### Calculated band gap, effective electron mass and effective hole mass of crystals that contain arsenic

Listed below are 13 crystals that contain arsenic together with their band gap, effective electron mass and effective hole mass, as calculated with vdW-DF-cx using SIESTA 5.4.2. The mean atomic mass requires no calculation, since it is determined by the formula alone.

| crystal | structure | band gap (eV) | mean atomic mass (u) | electron mass (mₑ) | hole mass (mₑ) |
|---|---|---|---|---|---|
| LiAsBr4 | C2/m | 1.89 | 67 | 0.58 | 1.0 |
| MgSiAs2 | Pna2_1 | 1.54 | 51 | 0.40 | 0.3 |
| Al5As4P | R3m | 1.43 | 47 | 0.32 | 0.3 |
| AlCuAsCl | R3m | 1.36 | 50 | 0.20 | 0.4 |
| Al2AsP | R3m | 1.33 | 40 | 0.32 | 0.3 |
| AlGa2As2P | Cm | 1.17 | 58 | 0.08 | 0.2 |
| GaBAsN | P-6m2 | 0.76 | 42 | 0.19 | 0.2 |
| Al2SbAs | P-4m2 | 0.76 | 63 | 0.13 | 0.2 |
| Al3SbAs2 | P3m1 | 0.73 | 59 | 0.10 | 0.2 |
| Mg4ZnCdAs4 | Pm | 0.49 | 57 | 0.05 | 0.3 |
| GaAsP2Se6 | R3 | 0.44 | 68 | 0.25 | 0.5 |
| AlGa2SbAs2 | Cm | 0.42 | 73 | 0.04 | 0.1 |
| ZnCdAs4 | F222 | 0.37 | 80 | 0.07 | 0.2 |

- Of all entries, LiAsBr4 shows the largest effective electron mass and AlGa2SbAs2 the smallest, with values of 0.58 mₑ and 0.04 mₑ.
- The effective electron mass and the band gap tend to rise together: where the effective electron mass is larger, the band gap is mostly larger too.
- GaAsP2Se6 and AlGa2As2P run against this tendency. GaAsP2Se6 has the larger effective electron mass of the two (0.25 mₑ and 0.08 mₑ), while its band gap is smaller (0.44 eV and 1.17 eV).
- Splitting the table by whether the crystals contain antimony gives a mean effective electron mass of 0.09 mₑ for those 3 and 0.25 mₑ for the rest.

These calculations leave open whether every crystal listed can be made, and several exist only on paper.